Results for crystals of three elements: density of states near the Fermi level and Fermi velocity

In the table, calculated values of the density of states near the Fermi level and Fermi velocity are given for 12 crystals of three elements. The calculations were performed with SIESTA 5.4.2 at the RPBE level. All structures had been relaxed previously, using PBEsol. The mean atomic mass is not a result of the calculations but follows directly from the chemical formula.

| crystal | DOS within 0.2 eV of the Fermi level (states/eV per atom) | mean Fermi velocity (×10⁵ m/s) | mean atomic mass (u) |
|---|---|---|---|
| Ti2AlCu (Pmmm) | 0.94 | 3.2 | 47 |
| MnFe2Si (Heusler) | 0.98 | 1.4 | 49 |
| MnAl2Ru (P4/mmm) | 0.56 | 3.5 | 52 |
| CoRuSi2 (P4/mmm) | 0.47 | 3.9 | 54 |
| Al2CuRh (P4/mmm) | 0.30 | 7.1 | 55 |
| Fe2CoNi (P2/m) | 0.88 | 2.9 | 57 |
| Fe2CoPd (Pmmm) | 0.98 | 3.0 | 69 |
| MnNi2Sn (Heusler) | 0.60 | 4.7 | 73 |
| Co2RhRu (R-3m) | 1.38 | 3.5 | 80 |
| CoCuSn2 (P-3m1) | 0.64 | 5.4 | 90 |
| Cu2AgPt (C2/m) | 0.35 | 7.4 | 108 |
| TaW2Mo (F-43m) | 0.41 | 7.9 | 161 |

The density of states near the Fermi level ranges from 0.30 states/eV per atom for Al2CuRh to 1.38 states/eV per atom for Co2RhRu. A higher Fermi velocity is, in most cases, accompanied by a lower density of states near the Fermi level. A departure from this tendency is seen for Co2RhRu and Fe2CoNi. Although the Fermi velocity of Co2RhRu (3.5 ×10⁵ m/s) is higher than that of Fe2CoNi (2.9 ×10⁵ m/s), its density of states near the Fermi level is higher, at 1.38 states/eV per atom against 0.88 states/eV per atom. A further exception is observed for CoCuSn2 and MnAl2Ru: the Fermi velocity of CoCuSn2 is higher (5.4 ×10⁵ m/s against 3.5 ×10⁵ m/s), but its density of states near the Fermi level is higher than that of MnAl2Ru (0.64 states/eV per atom against 0.56 states/eV per atom). For the 3 entries that contain iron, the density of states near the Fermi level averages 0.95 states/eV per atom. The remaining entries average 0.63 states/eV per atom.